The table below lists longitudinal speed of sound, transverse speed of sound, Fermi velocity and shear modulus for 8 crystals that contain aluminium, calculated with r2SCAN+rVV10 in VASP 6.6.1.

```
crystal     structure  longitudinal speed of sound (km/s)  transverse speed of sound (km/s)  mean Fermi velocity (×10⁵ m/s)  shear modulus (GPa)
Al2Cu    antifluorite                               6.824                             3.930                           11.87                   64
Al3Ir      Cu3Au type                               5.865                             3.079                            9.89                   76
Al2Ru    antifluorite                               6.148                             2.928                            8.25                   45
AlRh        CsCl type                               6.667                             3.640                            6.14                  109
AlRu        CsCl type                               6.963                             3.877                            5.84                  121
Al3Ir            Pmm2                               5.601                             2.782                            5.04                   62
Lu2MgAl       Heusler                               4.070                             2.427                            4.94                   43
TiAlRu2       Heusler                               6.659                             3.521                            3.45                  103
```

Crystals with a higher longitudinal speed of sound tend to have a higher shear modulus as well, though not in every case. Al2Cu and TiAlRu2 go against this tendency. Al2Cu has the higher longitudinal speed of sound (6.824 km/s against 6.659 km/s), yet its shear modulus is lower (64 GPa against 103 GPa). The highest shear modulus in the table belongs to AlRu (121 GPa), the lowest to Lu2MgAl (43 GPa).